Tabulated electron affinity, band gap and surface energy of films that contain germanium

The table below lists the electron affinity, band gap and surface energy of 7 films that contain germanium, calculated with PBEsol in ABINIT 10.8.3.

```
crystal,crystal structure,film,electron affinity (eV),band gap (eV),surface energy (J/m²)
GeS(11-20),R3m,11.3 Å,4.1,0.8,0.307
Sc2GeTe3Se(010),Imm2,8.7 Å,4.2,0.3,0.390
Sc2GeS4(100),I-4m2,7.8 Å,4.1,0.6,0.441
Mg2Ge(111),antifluorite,14.7 Å,2.9,0.4,0.647
MgTiAu2Ge2(11-20),R3m,4.3 Å,4.4,0.2,1.196
SiGeO4(001),P2_1,7.0 Å,5.1,3.0,1.572
Ge2SiN4(010),P2_1/m,4.6 Å,5.5,0.5,2.480
```

The table shows a tendency for the electron affinity to be larger in crystals whose surface energy is higher. One counterexample is Mg2Ge(111), whose surface energy of 0.647 J/m² is higher than that of Sc2GeTe3Se(010) (0.390 J/m²). Its electron affinity of 2.9 eV is nevertheless smaller than the 4.2 eV found for Sc2GeTe3Se(010). Among these crystals, Ge2SiN4(010) has the highest surface energy, at 2.480 J/m², and GeS(11-20) the lowest, at 0.307 J/m².